### Calculated densities of states near the Fermi level of crystals that contain titanium

For 18 crystals that contain titanium, the densities of states near the Fermi level were calculated with rSCAN, using VASP. The results are given in the following table. The crystal structures had been relaxed beforehand with PBEsol. Unlike the other columns, the mean atomic mass was derived from the formula of each crystal rather than calculated.

```
crystal      structure  DOS within 0.2 eV of the Fermi level (states/eV per atom)  mean atomic mass (u)
Ti4Si3Ge          P2/m                                                       0.48                 43.54
Ti4NbN5           Immm                                                       0.43                 35.44
Ti3Co3SiGe2        P-6                                                       0.70                 54.86
Ti3AlO6             R3                                                       0.56                 26.66
HfTiN             Cmmm                                                       0.43                 80.12
TiP           P6_3/mmc                                                       0.36                 39.42
BaTi2PbS6       P4/mmm                                                       0.21                 63.26
HfTiB2          Pmc2_1                                                       0.45                 61.99
ZrTi2C3         I4/mmm                                                       0.12                 37.17
TiPt4Si3            Pm                                                       0.32                114.06
HfTiRuN3          P3m1                                                       0.40                 61.57
TiNb3N4           R-3m                                                       0.45                 47.83
TiMoN2            R-3m                                                       0.50                 42.96
Ti2CS         P6_3/mmc                                                       0.24                 34.95
TiWN2             P3m1                                                       0.17                 64.93
Ti2SnB        P6_3/mmc                                                       0.33                 56.31
Ti5Al2C3          R-3m                                                       0.29                 32.93
TiMoN2           P-6m2                                                       0.56                 42.96
```

No clear relation between the mean atomic mass and the density of states near the Fermi level was evident in this table. The highest density of states near the Fermi level in the table was found for Ti3Co3SiGe2 (0.70 states/eV per atom), the lowest for ZrTi2C3 (0.12 states/eV per atom).